**Calculated values of mean nearest-neighbour distance, formation energy, elastic constant C33 and maximum zone-centre phonon frequency without LO shift for crystals that contain copper**

I ran MACE-MPA-0 calculations in MACE 0.3.16 for 13 crystals that contain copper, and the table gives the mean nearest-neighbour distance, formation energy, elastic constant C33 and maximum zone-centre phonon frequency without LO shift that came out of them.

| crystal | structure | mean nearest-neighbour distance (Å) | formation energy (eV/atom) | C33 (GPa) | max. phonon at Γ, no LO shift (cm⁻¹) |
|---|---|---|---|---|---|
| CdCu2GeO4 | P-3m1 | 1.9070 | -0.91 | 278.02 | 627.96 |
| GaCuBSe4 | I-4 | 2.2023 | -0.27 | 52.18 | 488.74 |
| NaLu2CuO4 | I-4m2 | 2.2334 | -2.71 | 102.63 | 437.77 |
| Al2NiCu | P4/mmm | 2.5114 | -0.43 | 162.49 | 327.60 |
| Ti2AlCu | I4/mmm | 2.7584 | -0.24 | 147.53 | 321.78 |
| AlCuIr | P3m1 | 2.5317 | -0.23 | 313.94 | 309.60 |
| NbAlCoCu | P4mm | 2.5185 | -0.26 | 285.98 | 298.23 |
| Cu5Se2S3 | R3m | 2.2860 | -0.17 | 119.59 | 295.72 |
| AlCoCu | I4mm | 2.4544 | -0.21 | 184.86 | 283.99 |
| Ti4FeCuIr2 | R-3m | 2.6346 | -0.59 | 289.80 | 260.81 |
| Cu6PtRh | P-6m2 | 2.6056 | -0.04 | 262.94 | 232.28 |
| TiCu | P3m1 | 2.6585 | 0.09 | 196.65 | 228.12 |
| TaCu | WC type | 2.7667 | 0.28 | 234.43 | 162.66 |

The formation energy ranges from -2.71 eV/atom for NaLu2CuO4 to 0.28 eV/atom for TaCu. On the whole, the maximum zone-centre phonon frequency without LO shift is lower where the formation energy is higher, though not in every case. The tendency does not hold for Ti2AlCu and Ti4FeCuIr2. The formation energy of Ti2AlCu is -0.24 eV/atom and that of Ti4FeCuIr2 is -0.59 eV/atom, but the maximum zone-centre phonon frequency without LO shift of Ti2AlCu, 321.78 cm⁻¹, is higher than the 260.81 cm⁻¹ of Ti4FeCuIr2. Whether all of these crystals can be made is not something these calculations reveal, and some exist only on paper.